Collected below are 6 point defects in crystals that contain indium and their defect formation energy and density of states near the Fermi level, each value the result of an r2SCAN calculation in GPAW 26.7.0.

```
crystal,crystal structure,defect,defect formation energy (eV),DOS within 0.4 eV of the Fermi level (states/eV per atom)
Ga2InAu2,P6_3/mmc,"In vacancy, cell of 29 atoms",1.582,0.343
MgZrInC,P-6m2,"Zr vacancy, cell of 31 atoms",5.760,0.374
KGa2In2,I4/mmm,"Ga-on-In antisite, cell of 25 atoms",0.193,0.295
InTe,rock salt,"In-on-Te antisite, cell of 32 atoms",-0.073,0.393
In3AsPN,P3m1,"N vacancy, cell of 23 atoms",0.183,0.175
AlInB2P4,R3m,"In vacancy, cell of 31 atoms",0.309,0.135
```

The Zr vacancy in MgZrInC tops the list for defect formation energy with 5.760 eV, while the In-on-Te antisite in InTe comes last with -0.073 eV. As for density of states near the Fermi level and defect formation energy, the table gives no sign that one tracks the other.